## Calculated volume per atom, formation energy and maximum atomic spin moment of crystals that contain boron

Using VASP, PBE+U calculations were carried out for 18 crystals that contain boron. The table holds their calculated volume per atom, formation energy and maximum atomic spin moment. The mean atomic mass column followed directly from each formula and was not calculated.

| crystal | structure | volume per atom (Å³) | formation energy (eV/atom) | mean atomic mass (u) | max. spin moment of an atom (μB) |
|---|---|---|---|---|---|
| Na2Cr2B2O7 | P2_1/m | 11.5 | −2.36 | 22 | 2.96 |
| FeBO3 | R-3c | 9.3 | −2.28 | 23 | 4.32 |
| Ca2MnB2O6 | P2_1/c | 12.2 | −3.00 | 23 | 4.62 |
| NiBF5 | P4/n | 11.5 | −2.79 | 23 | 1.85 |
| K2Cr2B2O7 | P1 | 15.2 | −2.35 | 24 | 3.00 |
| CaFeBO4 | Ccc2 | 14.1 | −2.67 | 24 | 4.18 |
| ScMn4B3O10 | Cm | 10.8 | −2.66 | 25 | 4.64 |
| SrFe2B2O7 | R32 | 15.7 | −2.50 | 28 | 4.20 |
| RbFeBO3 | P2_12_12_1 | 15.3 | −2.24 | 33 | 3.74 |
| NiAg3B3O7 | P-1 | 12.2 | −1.78 | 38 | 1.80 |
| EuB2C2 | P4_2/mmc | 11.8 | −0.18 | 40 | 6.67 |
| FePbBO4 | Pnma | 13.2 | −2.10 | 48 | 4.31 |
| Gd2Fe17B2 | C2/m | 12.9 | −0.05 | 61 | 7.07 |
| EuMoBC | Pnma | 15.6 | 0.10 | 68 | 6.64 |
| Eu2ReB2 | Pnma | 21.7 | 0.30 | 102 | 6.73 |
| EuRe2SiB | Cmcm | 16.8 | −0.19 | 113 | 6.63 |
| GdPt3B | P6/mmm | 16.3 | −0.74 | 151 | 6.96 |
| GdAu3PtB | P6/mmm | 18.0 | −0.21 | 159 | 6.99 |

The largest volume per atom in the table belonged to Eu2ReB2 (21.7 Å³), the smallest to FeBO3 (9.3 Å³). Crystals with a larger volume per atom mostly had a higher mean atomic mass as well. An exception appeared between K2Cr2B2O7 and EuB2C2. The volume per atom was 15.2 Å³ for K2Cr2B2O7 and 11.8 Å³ for EuB2C2, but the mean atomic mass was 24 u and 40 u, so the mean atomic mass of K2Cr2B2O7 was lower.